For 11 point defects in crystals that contain cadmium, the distance to the site's neighbours, maximum gap near the Fermi level and change in volume per atom given below were obtained from LDA calculations performed with GPAW.

| crystal | crystal structure | defect | mean distance to neighbours (Å) | max. gap near the Fermi level (eV) | change in volume (%) |
|---|---|---|---|---|---|
| Al2CdS4 | spinel | In-doped, cell of 28 atoms | 2.475 | 1.8 | 0.733 |
| ZnCd3S4 | P-43m | 12.5% In | 2.509 | 1.1 | 1.322 |
| ZnCdSeS | P3m1 | In-doped, cell of 36 atoms | 2.556 | 0.9 | 1.126 |
| ZnCdTe2 | P-4m2 | 25% Ag | 2.671 | 0.8 | -1.877 |
| Zn2Cd3TeS4 | R3m | Be-doped, cell of 30 atoms | 2.308 | 0.5 | -1.609 |
| Mg3Zn2CdO6 | P3m1 | 16.7% N | 2.092 | 0.5 | 0.274 |
| BaCdAsF | P4/nmm | In-doped, cell of 32 atoms | 2.948 | 0.5 | 0.802 |
| Zn5CdO6 | P3m1 | 20% Mg | 1.952 | 0.4 | 0.437 |
| CdSe | zinc blende | P-doped, cell of 32 atoms | 2.448 | 0.4 | -0.928 |
| Cd2TeSe | P-4m2 | P-doped, cell of 32 atoms | 2.452 | 0.4 | -2.160 |
| CdTe | wurtzite | 25% Mn, +1.6% biaxial strain in the (0001) plane | 2.724 | 0.2 | -2.279 |

In general, a larger change in volume per atom is accompanied by a larger maximum gap near the Fermi level. Not all crystals follow this pattern. The change in volume per atom is larger for Zn5CdO6 with 20% Mg (0.437 %) than for ZnCdTe2 with 25% Ag (-1.877 %), whereas the maximum gap near the Fermi level of Zn5CdO6 with 20% Mg (0.4 eV) is smaller than that of ZnCdTe2 with 25% Ag (0.8 eV).